**Table of band gaps for crystals that contain sulfur**

We ran SCAN calculations in GPAW for 12 crystals that contain sulfur and report their band gaps in the following table. The crystal structures were relaxed beforehand with PBE+D3(BJ), a different method from the one used for these values. No calculation was needed for the mean atomic mass, which is given by the formula.

| crystal | structure | band gap (eV) | mean atomic mass (u) |
|---|---|---|---|
| Hf2TeSe2S | P3m1 | 0.00 | 112.4 |
| ReSeS | R3m | 0.00 | 99.1 |
| Pt4TeSe3S4 | P3m1 | 0.00 | 106.1 |
| ReTeS | P6_3mc | 0.00 | 115.3 |
| WTeS | P6_3mc | 0.63 | 114.5 |
| In2SeS | P-6m2 | 0.73 | 85.2 |
| WMoSeS3 | P3m1 | 0.75 | 75.8 |
| In2SeS | R3m | 0.75 | 85.2 |
| W4Se5S3 | P3m1 | 0.84 | 102.2 |
| W2SeS3 | P3m1 | 0.96 | 90.5 |
| WSeS | R3m | 0.97 | 98.3 |
| CeZrS2O2 | R3m | 1.30 | 54.6 |

In most cases, the crystal with the larger band gap has the lower mean atomic mass. Against the tendency, the mean atomic mass of WSeS is higher than that of WMoSeS3 (98.3 u against 75.8 u), even though WSeS has the larger band gap (0.97 eV against 0.75 eV). If we take only the 4 crystals that contain tellurium, the mean band gap is 0.16 eV, compared with 0.79 eV for the remaining ones.